# Computed transverse speed of sound and elastic constant C12 of selected crystals that contain titanium

The 14 crystals that contain titanium in the following table were each treated with PET-OMat-S in UPET 0.3.1, and the table shows the calculated transverse speed of sound and elastic constant C12.

\begin{tabular}{lrr}
\hline
crystal & transverse speed of sound (km/s) & C12 (GPa) \\
\hline
TiNbN2 (P-6m2) & 5.3 & 151.5 \\
TiNb3Al2Ru6 (P-3m1) & 3.3 & 148.0 \\
MgTi2CoO6 (R3) & 4.1 & 142.3 \\
TiNiSi2 (P4/mmm) & 3.1 & 138.7 \\
Ti3CrC2 (P6\_3/mmc) & 4.4 & 136.7 \\
Ti4PdSi (P-6m2) & 2.8 & 130.7 \\
MgTi4NiO8 (F-43m) & 3.6 & 130.1 \\
TiVMnRu (P4mm) & 3.5 & 108.5 \\
TiTaC (R3m) & 2.2 & 107.3 \\
Li2TiWO6 (R3) & 2.6 & 97.1 \\
Ti2AlCu (I4/mmm) & 2.7 & 95.9 \\
TiGaAu (half-Heusler) & 2.3 & 94.9 \\
Ti3TaCu2 (P4/mmm) & 2.3 & 85.8 \\
YTiFe4 (F-43m) & 2.7 & 64.5 \\
\hline
\end{tabular}

The transverse speed of sound and the elastic constant C12 broadly move together. A crystal with a higher transverse speed of sound will usually have a higher elastic constant C12, though not always. YTiFe4 and TiTaC go against this tendency. The transverse speed of sound is higher for YTiFe4 (2.7 km/s) than for TiTaC (2.2 km/s), whereas the elastic constant C12 of YTiFe4, 64.5 GPa, is lower than that of TiTaC, 107.3 GPa.

Calculations of this kind do not tell us whether all of these crystals can actually be made, and some of them exist only on paper.